Table of maximum zone-centre phonon frequency without LO shift, density and volume per atom for crystals that contain fluorine

This data set lists the maximum zone-centre phonon frequency without LO shift, density and volume per atom of 10 crystals that contain fluorine. All values were calculated with MACE-MPA-0 in MACE 0.3.16.

| crystal | structure | max. phonon at Γ, no LO shift (cm⁻¹) | density (g/cm³) | volume per atom (Å³) |
|---|---|---|---|---|
| NaF | rock salt | 203.79 | 2.617 | 13.3 |
| LiCoF4 | P2_1/c | 518.23 | 3.359 | 11.7 |
| MgMn3F8 | Immm | 417.81 | 3.521 | 13.4 |
| MnNiF6 | R-3 | 585.04 | 3.864 | 12.2 |
| KIn2MoF6 | Fm-3m | 507.88 | 3.991 | 19.9 |
| RbIn2MoF6 | Fm-3m | 504.70 | 4.161 | 21.0 |
| MgCdNF | P3m1 | 542.11 | 4.359 | 16.2 |
| CsF | rock salt | 103.63 | 4.459 | 28.3 |
| NbTeF2 | P4/mmm | 422.17 | 4.692 | 22.9 |
| Sr2MnInO5F | Pmmm | 757.23 | 5.448 | 13.5 |

In most cases, the entries with a higher density are also those with a larger volume per atom. The trend does not hold for Sr2MnInO5F and RbIn2MoF6. Although Sr2MnInO5F has the higher density of the two (5.448 g/cm³ versus 4.161 g/cm³), its volume per atom of 13.5 Å³ is smaller than that of RbIn2MoF6 (21.0 Å³). The density of a crystal is its mean atomic mass over its volume per atom, and a factor of 1.6605 converts u/Å³ to g/cm³. Across the set, volume per atom ranges from 11.7 Å³ for LiCoF4 to 28.3 Å³ for CsF.